We calculate the band gaps of 7 crystals of space group Immm with WC in FLEUR MaX-R8.1 and collect the values in the table below. We take the crystal structures from an earlier relaxation with r2SCAN. Unlike the other columns, the mean atomic mass follows directly from the formula.

```
crystal   mean atomic mass (u)  band gap (eV)
Hf3GeO8                  61.34           2.26
Y2Al3N5                  32.88           1.03
Y2Ga3N5                  45.70           0.25
Y2In3N5                  59.23           0.22
InSb                    118.29           0.00
CrGe2Se3                 72.36           0.00
NiRh2                    88.17           0.00
```

- The band gap decreases steadily along Y2Al3N5 1.03 eV, Y2Ga3N5 0.25 eV, Y2In3N5 0.22 eV, where only one element moves down its group.
- Crystals with a larger band gap mostly have a lower mean atomic mass.
- Hf3GeO8 and Y2Ga3N5 go against this tendency: Hf3GeO8 has the larger band gap (2.26 eV against 0.25 eV), yet its mean atomic mass is higher (61.34 u against 45.70 u).

We expect the band gaps from WC to fall below the measured ones, as they usually do.